**Calculation of effective hole mass and minimum direct gap for crystals of space group R3m**

The table lists the effective hole mass and minimum direct gap of 6 crystals of space group R3m, as calculated at the optB88-vdW level with CP2K. The crystal structures had been relaxed beforehand with PBE.

| crystal | hole mass (mₑ) | minimum direct gap (eV) |
|---|---|---|
| Al2GaB2N5 | 0.66 | 3.496 |
| Si4GeC5 | 0.53 | 3.065 |
| Si4SnC5 | 0.61 | 2.317 |
| Si13Ge | 0.23 | 1.442 |
| InBN2 | 0.32 | 0.817 |
| Al3InAs4 | 0.18 | 0.771 |

The largest effective hole mass in the table is found for Al2GaB2N5 (0.66 mₑ), and the smallest for Al3InAs4 (0.18 mₑ). The minimum direct gap and the effective hole mass are found to rise together in most cases. Not every pair fits. For Si4GeC5 the minimum direct gap is 3.065 eV and the effective hole mass is 0.53 mₑ. For Si4SnC5 they are 2.317 eV and 0.61 mₑ. The effective hole mass of Si4GeC5 is smaller, although its minimum direct gap is larger.